The values of density and volume per atom shown here for 11 crystals of space group Cm that contain arsenic come from PBE calculations carried out in SIESTA 5.4.2. Unlike the other columns, the mean atomic mass comes straight from the formula rather than from the calculations. Some of these crystals exist only on paper, and calculations like these do not show which of them can be made.

<table>
<tr><th>crystal</th><th>mean atomic mass (u)</th><th>density (g/cm³)</th><th>volume per atom (Å³)</th></tr>
<tr><td>AlGa2As3N6</td><td>39.60</td><td>4.7</td><td>14.11</td></tr>
<tr><td>Al8AsP7</td><td>31.72</td><td>2.5</td><td>21.40</td></tr>
<tr><td>Al3GaAs3P</td><td>50.80</td><td>3.6</td><td>23.14</td></tr>
<tr><td>Al3SbAsP</td><td>51.43</td><td>3.4</td><td>24.80</td></tr>
<tr><td>Ga3SbAsP</td><td>72.80</td><td>4.8</td><td>25.00</td></tr>
<tr><td>Al4In3As6P</td><td>66.64</td><td>4.3</td><td>25.75</td></tr>
<tr><td>AlGa3SbAs3</td><td>72.83</td><td>4.7</td><td>25.79</td></tr>
<tr><td>Al4In4Sb3AsP4</td><td>70.71</td><td>4.2</td><td>27.75</td></tr>
<tr><td>Al3Ga3Bi2SbAs3</td><td>87.88</td><td>5.2</td><td>28.15</td></tr>
<tr><td>In4SbAsP2</td><td>89.74</td><td>5.0</td><td>30.04</td></tr>
<tr><td>In3SbAsP</td><td>95.35</td><td>5.1</td><td>30.91</td></tr>
</table>

Of all the entries, Al3Ga3Bi2SbAs3 comes out with the highest density (5.2 g/cm³) and Al8AsP7 with the lowest density (2.5 g/cm³). On the whole, crystals with a higher mean atomic mass also have a higher density, though the trend is not strict.

One exception is Al4In4Sb3AsP4 against AlGa2As3N6: Al4In4Sb3AsP4 has the higher mean atomic mass (70.71 u against 39.60 u), yet its density is lower, at 4.2 g/cm³ compared with 4.7 g/cm³. Al4In4Sb3AsP4 is less dense than AlGa2As3N6 despite its heavier atoms. This is because each atom occupies more space: 27.75 Å³ against 14.11 Å³.